For 15 crystals that contain oxygen, the volume per atom, shear modulus, elastic constant C12 and Poisson's ratio were calculated with CHGNet 0.3.0, using the chgnet package, and the results are collected in the table. Calculations of this kind do not show whether all of these crystals can be made, and some of them exist only on paper.

```
crystal,structure,volume per atom (Å³),shear modulus (GPa),C12 (GPa),Poisson's ratio
WSi3Pb3O12,R3,17.1,8,40.55,0.41
Sr2MnPbO6,P-3m1,15.3,13,28.96,0.39
Gd2O3,P-3m1,14.5,43,155.51,0.37
BaTaO3,cubic perovskite,14.1,46,100.76,0.35
KLaSn2O6,P4/mmm,13.9,64,83.75,0.31
Sr3CoIrO6,R-3c,13.9,30,71.40,0.35
CsGaTc2O6,P4/mmm,13.6,65,104.90,0.31
KScSn2O6,P4/mmm,13.2,34,79.59,0.40
ZnO,wurtzite,12.4,33,107.27,0.38
LaPrV2O6,P4/mmm,12.3,37,141.02,0.39
La2ScAlO6,P4/mmm,12.3,74,138.91,0.32
La2AlRuO6,P4/mmm,11.9,39,175.39,0.40
VIr3O6,R3,10.9,39,224.22,0.40
TiNiO3,R-3,10.4,56,132.30,0.33
Al2CuO4,spinel,9.7,53,165.31,0.37
```

Crystals with a higher shear modulus tend to have a lower Poisson's ratio. La2AlRuO6 and Sr3CoIrO6 go against this tendency: La2AlRuO6 has the higher shear modulus (39 GPa against 30 GPa), yet its Poisson's ratio is higher, 0.40 against 0.35. Another case of this kind involves VIr3O6 and ZnO. Although VIr3O6 has the higher shear modulus of the two, 39 GPa compared with 33 GPa, its Poisson's ratio of 0.40 is higher than the value of 0.38 found for ZnO. Of all crystals in the table, La2ScAlO6 has the highest shear modulus, at 74 GPa, and WSi3Pb3O12 the lowest, at 8 GPa.